Minimum direct gaps across crystals that contain chlorine, calculated values

I ran r2SCAN calculations in Quantum ESPRESSO for 7 crystals that contain chlorine and collected their minimum direct gaps in the table below. Structural relaxation was done separately, with r2SCAN+D3(BJ), before the calculations reported here. The column with the mean atomic mass comes from the formula alone.

| crystal | structure | minimum direct gap (eV) | mean atomic mass (u) |
|---|---|---|---|
| AuCl3 | P2_1/c | 1.5 | 75.8 |
| ZrTiCl8 | P2 | 2.9 | 42.3 |
| Cd3Br4Cl2 | P-1 | 3.5 | 80.9 |
| ZnCdBr2Cl2 | Cm | 3.8 | 68.1 |
| CdCl2 | R-3m | 4.1 | 61.1 |
| HCl | Cmc2_1 | 6.4 | 18.2 |
| BeCl2 | Ibam | 7.4 | 26.6 |

No crystal in the table exceeds BeCl2 in minimum direct gap (7.4 eV), and none falls below AuCl3 (1.5 eV). I see a tendency for the minimum direct gap to run against the mean atomic mass: where the mean atomic mass is higher, the minimum direct gap is mostly smaller. An example against the trend: ZnCdBr2Cl2 has a higher mean atomic mass than ZrTiCl8, 68.1 u compared with 42.3 u, and still a larger minimum direct gap, 3.8 eV compared with 2.9 eV.